Below are the longitudinal speed of sound, lattice parameter a, transverse speed of sound and band gap of 8 crystals of space group F-43m that contain nitrogen. We calculated them with GFN1-xTB, using tblite.

| crystal | longitudinal speed of sound (km/s) | a (Å) | transverse speed of sound (km/s) | band gap (eV) |
|---|---|---|---|---|
| ZrSi4GeN8 | 8.41 | 8.18 | 4.540 | 1.96 |
| HfSi4GeN8 | 7.64 | 8.21 | 4.281 | 1.76 |
| HfSi5N8 | 8.16 | 8.15 | 4.526 | 2.35 |
| Si4GePbN8 | 7.88 | 8.28 | 4.764 | 1.96 |
| TiSi4GeN8 | 9.23 | 8.05 | 5.476 | 1.56 |
| ZrSi5N8 | 9.05 | 8.14 | 4.835 | 2.05 |
| TiSi5N8 | 10.05 | 7.98 | 5.878 | 1.51 |
| Si5SnN8 | 8.99 | 8.09 | 5.321 | 3.01 |

The transverse speed of sound ranges from 4.281 km/s for HfSi4GeN8 to 5.878 km/s for TiSi5N8. On the whole, a crystal with a higher transverse speed of sound also has a higher longitudinal speed of sound. This is a tendency, not a law. Compare Si4GePbN8 and ZrSi4GeN8. Si4GePbN8 has the higher transverse speed of sound, 4.764 km/s against 4.540 km/s. But its longitudinal speed of sound, 7.88 km/s, is lower than the 8.41 km/s of ZrSi4GeN8. The series TiSi4GeN8 5.476 km/s, ZrSi4GeN8 4.540 km/s, HfSi4GeN8 4.281 km/s changes one element at a time, down a single group. The transverse speed of sound drops steadily along it.